The following 6 carbon vacancies in crystals that contain carbon are listed with their defect formation energy, outward shift of the neighbours and maximum gap near the Fermi level, as calculated in VASP 6.6.1 with PBEsol.

| crystal | crystal structure | defect | defect formation energy (eV) | mean outward shift of neighbours (Å) | max. gap near the Fermi level (eV) |
|---|---|---|---|---|---|
| Al4C3 | R-3m | C vacancy (6-fold site), +1.5% biaxial strain in the (0001) plane, cell of 48 atoms | 2.448 | 0.055 | 0.57 |
| SiC | P6_3mc | C vacancy (site 2 of 3), cell of 47 atoms | 3.982 | 0.006 | 0.63 |
| Mg3TeC | Pm-3m | C vacancy, cell of 39 atoms | 1.375 | 0.063 | 0.82 |
| CdCO3 | R-3c | C vacancy, cell of 29 atoms | 6.473 | -0.481 | 1.53 |
| C | diamond | C vacancy, cell of 31 atoms | 6.613 | 0.112 | 1.87 |
| CO2 | P4_12_12 | C vacancy, cell of 23 atoms | 5.120 | 0.047 | 6.03 |

- Maximum gap near the Fermi level and defect formation energy tend to rise together: where maximum gap near the Fermi level is larger, defect formation energy is mostly higher.
- One exception: the C vacancy in Mg3TeC, with maximum gap near the Fermi level 0.82 eV, has a defect formation energy of 1.375 eV, while the C vacancy in Al4C3, with maximum gap near the Fermi level 0.57 eV, has 2.448 eV. So the C vacancy in Mg3TeC has the larger maximum gap near the Fermi level but its defect formation energy is lower.
- Of the crystals listed, the C vacancy in C has the highest defect formation energy and the C vacancy in Mg3TeC the lowest.

Neutral defects only. The reference for exchanged atoms is the pure elements.